The table lists the maximum gap near the Fermi level and maximum atomic spin moment of 19 point defects in crystals that contain fluorine, calculated with PBE in VASP 6.6.1.

```
crystal     crystal structure                               defect  max. gap near the Fermi level (eV)  max. spin moment of an atom (μB)
CaMnF4                 I4/mcm           Ba-doped, cell of 24 atoms                                 2.2                             4.561
MnCoF4                   Cmm2            S-doped, cell of 24 atoms                                 0.5                             4.553
RbMnF3       cubic perovskite     H interstitial, cell of 31 atoms                                 1.1                             4.509
CrF3                     R-3c            H-doped, cell of 32 atoms                                 0.7                             2.844
Rb2KCrF6                Fm-3m           In-doped, cell of 40 atoms                                 2.4                             2.811
KMgF3        cubic perovskite           Cu-doped, cell of 35 atoms                                 4.5                             0.757
PbClF                P6_3/mmc                              12.5% O                                 2.8                             0.666
CaCdF4                   R-3m           Au-doped, cell of 24 atoms                                 1.3                             0.627
KAuF4                  I4/mcm           Se-doped, cell of 24 atoms                                 0.5                             0.498
SnF2                 P4_12_12           Ga-doped, cell of 24 atoms                                 1.4                             0.419
NaF                 rock salt           Hg-doped, cell of 32 atoms                                 3.2                             0.402
CsBe2BO3F2                R32           Si-doped, cell of 36 atoms                                 2.4                             0.236
PbF2                 fluorite           Ag-doped, cell of 24 atoms                                 4.4                             0.233
CaMgF4                   Cmmm           Li-doped, cell of 24 atoms                                 6.8                             0.186
BaSrF4                   R-3m         Sr vacancy, cell of 23 atoms                                 6.8                             0.177
CdF2                        –  Cd vacancy, sheet, cell of 35 atoms                                 3.9                             0.144
K2TiF6                  P-3m1          K vacancy, cell of 26 atoms                                 4.8                             0.084
AlF3                ReO3 type          F vacancy, cell of 31 atoms                                 4.8                             0.076
Rb2SnF6                   P-3         Rb vacancy, cell of 26 atoms                                 5.4                             0.067
```

Mean maximum gap near the Fermi level: 1.3 eV for the 3 crystals that contain manganese, 3.5 eV for the rest. The maximum gap near the Fermi level tends to be smaller where the maximum atomic spin moment is larger.

This does not hold for Ba-doped CaMnF4 and Se-doped KAuF4. The maximum atomic spin moment of Ba-doped CaMnF4, 4.561 μB, exceeds the 0.498 μB of Se-doped KAuF4, but the maximum gap near the Fermi level of Ba-doped CaMnF4 is larger: 2.2 eV against 0.5 eV. Likewise, Cu-doped KMgF3 has a larger maximum atomic spin moment than Si-doped CsBe2BO3F2 (0.757 μB compared with 0.236 μB), whereas its maximum gap near the Fermi level is larger (4.5 eV compared with 2.4 eV).